We calculated the densities of states near the Fermi level of 9 crystals of space group P4/mmm that contain silicon. The calculations used LAK and were run in VASP. The structures used here were relaxed with PBEsol before these calculations were made. The mean atomic mass comes from the formula, not from the calculations.

| crystal | mean atomic mass (u) | DOS within 0.2 eV of the Fermi level (states/eV per atom) |
|---|---|---|
| SrMg4Si3 | 34 | 0.1 |
| BaMg4Si3 | 40 | 0.1 |
| CoWSi4 | 59 | 0.2 |
| LaMg4Si3 | 40 | 0.3 |
| CoRuSi4 | 45 | 0.3 |
| Y2InPdSi4 | 64 | 0.4 |
| HfCo2Si | 81 | 0.5 |
| LaMnSi2 | 63 | 0.7 |
| HgRu2Si | 108 | 1.0 |

The mean atomic mass and the density of states near the Fermi level tend to rise together. A higher mean atomic mass usually comes with a higher density of states near the Fermi level. An exception to the trend: CoWSi4 has a higher mean atomic mass than LaMg4Si3 (59 u against 40 u), but a lower density of states near the Fermi level (0.2 states/eV per atom against 0.3 states/eV per atom). The 3 crystals that contain magnesium have a mean density of states near the Fermi level of 0.2 states/eV per atom. The others have a mean of 0.5 states/eV per atom.